For 17 crystals that contain cadmium, the band gaps given below were obtained from HSE06@PBE calculations performed with GPAW. The crystal structures had previously been relaxed with r2SCAN. Only the mean atomic mass is taken directly from the formula rather than from the calculations.

\begin{tabular}{lrr}
\hline
crystal & band gap (eV) & mean atomic mass (u) \\
\hline
CdPbSe2 (P-4m2) & 1.31 & 119.39 \\
Cd5Te4Se (R3m) & 1.03 & 115.14 \\
CdHg5S6 (P1) & 2.06 & 108.98 \\
Cd2PI (P3m1) & 0.83 & 95.67 \\
CdHgS2 (Pmc2\_1) & 1.23 & 94.28 \\
Cd5HgSe3S3 (P3m1) & 1.18 & 91.31 \\
CsCdBr2Cl (P4/mmm) & 2.01 & 88.12 \\
CdGeAs2 (I-42d) & 0.25 & 83.72 \\
MgCd2S3 (P6\_3mc) & 2.57 & 57.55 \\
GaCdS2Cl (P2/m) & 1.52 & 56.34 \\
Mg3Zn2CdSe3S3 (P31m) & 2.76 & 54.10 \\
MgCdSnO3 (Pmm2) & 1.19 & 50.57 \\
AlGaCdS4 (I-4) & 3.48 & 48.19 \\
MgZnCd2O4 (Amm2) & 2.08 & 47.31 \\
Li2CdSnS4 (Pmn2\_1) & 3.00 & 46.66 \\
Al3GaCd2S8 (C2) & 3.64 & 45.14 \\
MgCd2C3N6 (C2/m) & 3.60 & 30.77 \\
\hline
\end{tabular}

The band gap ranges from 0.25 eV for CdGeAs2 to 3.64 eV for Al3GaCd2S8. The mean atomic mass tends to be lower where the band gap is larger, although the trend is not strict. One departure from the trend involves CdPbSe2 and CdGeAs2: CdPbSe2 has the larger band gap of the two (1.31 eV versus 0.25 eV) but the higher mean atomic mass (119.39 u versus 83.72 u).